## Minimum optical phonon frequency and effective hole mass of crystals that contain tellurium

The table below lists the minimum optical phonon frequency and effective hole mass of 11 crystals that contain tellurium, calculated with PBE in the unnamed plane-wave code.

| crystal | structure | min. optical phonon at Γ (cm⁻¹) | hole mass (mₑ) |
|---|---|---|---|
| BaLiScTeO6 | F-43m | −301.71 | 0.959 |
| CeTeO | half-Heusler | −130.90 | 1.315 |
| ZnCdTe2 | P3m1 | 20.77 | 0.182 |
| MgSnPb4Te6 | P-3m1 | 25.52 | 0.126 |
| MgZn2HgTe4 | P-4m2 | 26.88 | 0.166 |
| MgPb4Te2Se3 | R3m | 29.71 | 0.172 |
| Sr2YInTe5 | Cmc2_1 | 30.56 | 0.366 |
| Zn2CdTe3 | P3m1 | 31.11 | 0.172 |
| MgZnTe2 | P3m1 | 39.40 | 0.284 |
| MgTe | wurtzite | 39.68 | 0.458 |
| MgBe3Te2S2 | R3m | 56.49 | 0.385 |

- There is no clear tendency between effective hole mass and minimum optical phonon frequency among these crystals.
- Mean minimum optical phonon frequency: 36.28 cm⁻¹ for the 6 crystals that contain magnesium, −70.03 cm⁻¹ for all others.
- The highest minimum optical phonon frequency in the table belongs to MgBe3Te2S2 (56.49 cm⁻¹), the lowest to BaLiScTeO6 (−301.71 cm⁻¹).

A negative value in this phonon table marks an imaginary frequency, and an imaginary frequency means the structure is unstable in this form.